The table below lists the volume per atom and density of 11 crystals that contain chlorine, all calculated with CHGNet 0.3.0+D3(BJ) in the chgnet package.

| crystal | volume per atom (Å³) | density (g/cm³) |
|---|---|---|
| Cs2NaYCl6 (Fm-3m) | 30.81 | 3.18 |
| ZrNCl (Pmmn) | 19.83 | 3.93 |
| Cs2ScAgCl6 (Fm-3m) | 28.49 | 3.68 |
| K2AgBiCl6 (Fm-3m) | 30.10 | 3.35 |
| BaCl2 (fluorite) | 32.43 | 3.55 |
| Rb12IBr10Cl (C2/m) | 35.56 | 3.87 |
| K2BrCl (R-3m) | 32.89 | 2.44 |
| Rb2AgBiCl6 (Fm-3m) | 30.43 | 3.82 |
| BeCl2 (CdI2 type) | 17.29 | 2.56 |
| MgZnCl4 (C2/m) | 21.74 | 2.95 |
| Rb2YAgCl6 (Fm-3m) | 29.36 | 3.28 |

In this set of crystals, the volume per atom shows no clear dependence on the density. Dividing the mean atomic mass (in u) by the volume per atom (in Å³) gives the density, which becomes a value in g/cm³ after multiplication by 1.6605. A mean density of 3.66 g/cm³ is found for the 3 crystals that contain rubidium, against 3.21 g/cm³ for all other entries.